What this table holds is the ionisation energy, electron affinity and band gap of 12 sheets that contain tin. None of it is measured: every value comes from r2SCAN+D3(BJ) calculations run in VASP.

| crystal | form | ionisation energy (eV) | electron affinity (eV) | band gap (eV) |
|---|---|---|---|---|
| HfSn2Se5S | 2 layers | 6.27 | 5.55 | 0.7 |
| Hf4TiSnS12 | 2 layers | 6.70 | 5.88 | 0.8 |
| SnSe2 | parallel, Se over a deeper Se | 6.30 | 5.28 | 1.0 |
| HfSn3S8 | single layer | 6.94 | 5.75 | 1.2 |
| PtSnSe2S2 | 2 layers | 6.13 | 4.81 | 1.3 |
| PtSnS4 | single layer | 6.38 | 4.92 | 1.5 |
| Pt2Sn3S10 | 2 layers | 6.56 | 4.83 | 1.7 |
| SnS2 | turned 180°, S over a deeper S | 7.06 | 5.21 | 1.9 |
| Sn3S2O4 | single layer | 7.83 | 4.44 | 3.4 |
| BaSnF4 | 2 layers | 5.92 | 2.10 | 3.8 |
| FeSn2C6N6 | single layer | 5.74 | 1.56 | 4.2 |
| SnH4N2F2 | single layer | 6.26 | 1.92 | 4.3 |

Of all the crystals here, the band gap is largest for SnH4N2F2 (4.3 eV) and smallest for HfSn2Se5S (0.7 eV). Looking across the table, a larger electron affinity tends to come with a smaller band gap. The tendency does not hold for every pair. SnS2 has the larger electron affinity (5.21 eV against 4.81 eV for PtSnSe2S2), yet its band gap of 1.9 eV is larger than that of PtSnSe2S2, at 1.3 eV. Of the crystals here, 8 contain sulfur. Their mean band gap is 1.6 eV, against 3.3 eV for the others.